Calculated values of minimum direct gaps for 7 crystals that contain osmium are collected in the table. The calculations used PBE in FLEUR. All structures come from an earlier relaxation with PBEsol, a different method. Unlike the other columns, the mean atomic mass comes from the formula, not from the calculations.

| crystal | mean atomic mass (u) | minimum direct gap (eV) |
|---|---|---|
| Mg2OsH6 (Fm-3m) | 27 | 3.4 |
| Sr2OsH6 (Fm-3m) | 41 | 2.5 |
| Ru3OsP8 (C2/m) | 62 | 1.0 |
| OsSi (P2_13) | 109 | 0.6 |
| OsAs2 (Pnnm) | 113 | 1.0 |
| OsGe (P2_13) | 131 | 0.4 |
| OsSb2 (Pnnm) | 145 | 0.8 |

Mg2OsH6 shows the largest minimum direct gap here (3.4 eV), OsGe the smallest (0.4 eV). The minimum direct gap and the mean atomic mass tend to move in opposite directions: a crystal whose minimum direct gap is larger usually has a lower mean atomic mass. Against the trend, the mean atomic mass of OsAs2 (113 u) is higher than that of OsSi (109 u), even though the minimum direct gap of OsAs2 is larger, 1.0 eV against 0.6 eV.